## Calculated elastic constant C12 and longitudinal speed of sound of crystals that contain tin

Below you will find 8 crystals that contain tin, together with their elastic constant C12 and longitudinal speed of sound. These numbers were calculated using UPET 0.3.1 and PET-MAD-S 1.6.

| crystal | C12 (GPa) | longitudinal speed of sound (km/s) |
|---|---|---|
| SnPb6Te7 (R-3m) | 18 | 2.9 |
| CsSnF3 (cubic perovskite) | 26 | 3.9 |
| SrSn2 (P4_332) | 34 | 2.9 |
| Ge4Sn2Pb3C (R3m) | 38 | 3.5 |
| BaPtSn (P2_13) | 49 | 3.2 |
| HgSnPN (P3m1) | 56 | 3.8 |
| ZrTiPd2Sn2 (P-4m2) | 73 | 4.9 |
| SnO2 (rutile) | 167 | 6.9 |

The highest elastic constant C12 in this table is that of SnO2, 167 GPa, while the lowest is that of SnPb6Te7, 18 GPa. As a rule, crystals with a higher longitudinal speed of sound also have a higher elastic constant C12, though there are exceptions. Not every pair follows this. The elastic constant C12 of CsSnF3 (26 GPa) is lower than that of BaPtSn (49 GPa), even though CsSnF3 has a higher longitudinal speed of sound, 3.9 km/s against 3.2 km/s.